### Results for crystals that contain iron: formation energy, net spin moment per atom and mean nearest-neighbour distance

This table collects 8 crystals that contain iron. Their formation energy, net spin moment per atom and mean nearest-neighbour distance were calculated with VASP at the PBEsol level.

```
crystal             formation energy (eV/atom)  net moment per atom (μB)  mean nearest-neighbour distance (Å)
BaHfFe2O6 (P4/mmm)                       -2.07                      0.39                                 2.01
ScFeBiSbO6 (R3)                          -1.85                      0.50                                 2.03
FeCo (Cmmm)                               0.01                      2.14                                 2.41
Fe14CoNi (Cmmm)                           0.01                      2.19                                 2.42
Y2Fe3Ru3Si4 (P2/m)                       -0.65                      0.34                                 2.46
V2FeSi (Heusler)                         -0.30                      0.42                                 2.51
FeW (P4/mmm)                              0.10                      0.94                                 2.57
NaFe2Sb2 (I4/mmm)                        -0.04                      0.82                                 2.70
```

The largest net spin moment per atom in this set belongs to Fe14CoNi (2.19 μB). The smallest belongs to Y2Fe3Ru3Si4 (0.34 μB). There is a general trend in the table for the formation energy to be higher where the net spin moment per atom is larger. The trend does not hold for Fe14CoNi and FeW. Fe14CoNi has a larger net spin moment per atom than FeW (2.19 μB and 0.94 μB). Its formation energy of 0.01 eV/atom is still lower than the 0.10 eV/atom of FeW. The calculations do not tell us which of these crystals can be made, and a few of them have only been studied on paper.